Listed below are 6 films with (101) faces together with their surface energy, work function and mean nearest-neighbour distance, as calculated in VASP at the LDA level.

```
crystal     crystal structure    film  surface energy (J/m²)  work function (eV)  mean nearest-neighbour distance (Å)
CuO(101)             P4_2/mmc   7.5 Å                   0.92                 5.7                                 1.84
Mg2Ni(101)             I4/mcm   9.9 Å                   1.25                 4.0                                 2.49
NiCu(101)              P4/mmm  10.0 Å                   2.13                 5.4                                 2.42
Hf2Si(101)             I4/mcm   8.0 Å                   2.49                 3.7                                 2.67
Ta2Ni(101)             I4/mcm   3.8 Å                   3.02                 4.5                                 2.46
Fe2B(101)              I4/mcm   7.9 Å                   3.54                 4.8                                 2.05
```

Of the crystals listed, Hf2Si(101) has the largest mean nearest-neighbour distance (2.67 Å) and CuO(101) the smallest (1.84 Å). There is a tendency, rather than a strict rule, for a larger mean nearest-neighbour distance to accompany a smaller work function. The trend does not hold for NiCu(101) and Fe2B(101). Although the mean nearest-neighbour distance of NiCu(101) is larger (2.42 Å against 2.05 Å), its work function of 5.4 eV is larger than the 4.8 eV of Fe2B(101).